Here we collect 15 point defects in crystals that contain carbon together with their outward shift of the neighbours and maximum shift of a host atom. Every value was calculated with PBEsol, using Quantum ESPRESSO 7.5.

```
crystal,crystal structure,defect,mean outward shift of neighbours (Å),max. shift of a host atom (Å)
Nb2PC,P6_3/mmc,"Nb vacancy, cell of 31 atoms",-0.02,0.07
Ti2AlC,P6_3/mmc,"Al vacancy, cell of 31 atoms",0.01,0.03
ZrHfC2,R-3m,"Zr-on-Hf antisite, cell of 28 atoms",0.01,0.01
Na2Mn2CS,P4mm,"C-on-S antisite, cell of 24 atoms",0.02,0.12
V2C,CdI2 type,"V vacancy, cell of 26 atoms",0.03,0.04
TiNbCN,P4/mmm,"N-on-C antisite, cell of 32 atoms",0.04,0.04
NbW2CN2,P-6m2,"W vacancy, cell of 23 atoms",0.05,0.11
Zr6CN5,P2/m,"N vacancy (site 3 of 3), cell of 23 atoms",0.06,0.06
Nb3WC4,Pm-3m,"C vacancy (next to 6 Nb), cell of 31 atoms",0.07,0.07
Zr2CS,P6_3/mmc,"C vacancy, cell of 31 atoms",0.07,0.07
Zr3CN,R3c,"N vacancy, cell of 29 atoms",0.07,0.09
Hf4CN3,Pm-3m,"Hf vacancy (next to 6 N), cell of 31 atoms",0.08,0.08
Zr2Ti2CN3,R3m,"N vacancy (next to 6 Ti), cell of 31 atoms",0.09,0.10
ZrTa3C4,Pm-3m,"C vacancy (next to 6 Ta), cell of 31 atoms",0.13,0.13
Si5GeC4,Cm,"Ge-on-C antisite (site 3 of 4), cell of 30 atoms",0.31,0.35
```

The outward shift of the neighbours is largest for the Ge-on-C antisite in Si5GeC4, at 0.31 Å, and smallest for the Nb vacancy in Nb2PC, at −0.02 Å. As a rule of thumb, a larger outward shift of the neighbours goes with a larger maximum shift of a host atom in this table, with some exceptions. One exception: the C vacancy in Nb3WC4 has a larger outward shift of the neighbours than the C-on-S antisite in Na2Mn2CS (0.07 Å against 0.02 Å), while its maximum shift of a host atom is smaller (0.07 Å against 0.12 Å).